For this sheet I ran PBEsol calculations in CP2K on 8 crystals that contain hafnium. The table gives the resulting densities of states near the Fermi level. I did not relax the structures again, as this had been done beforehand with r2SCAN. The mean atomic mass is not a result of my calculations. It follows directly from the formula.

| crystal | structure | DOS within 0.2 eV of the Fermi level (states/eV per atom) | mean atomic mass (u) |
|---|---|---|---|
| Zr2HfPdSi4 | Pm | 0.50 | 72 |
| Hf2TiMoN2 | Amm2 | 0.53 | 88 |
| Hf3Nb3C4 | P3m1 | 0.60 | 86 |
| Hf2Al3Rh | R-3m | 0.78 | 90 |
| HfMo2N3 | P-3m1 | 0.50 | 69 |
| Hf3Ti3C4 | P3m1 | 0.38 | 73 |
| HfAlNi | P-62m | 0.41 | 88 |
| HfTi2NbSi4 | Pmmm | 0.57 | 60 |

The density of states near the Fermi level ranges from 0.38 states/eV per atom for Hf3Ti3C4 up to 0.78 states/eV per atom for Hf2Al3Rh. No clear tendency links the mean atomic mass to the density of states near the Fermi level among these crystals.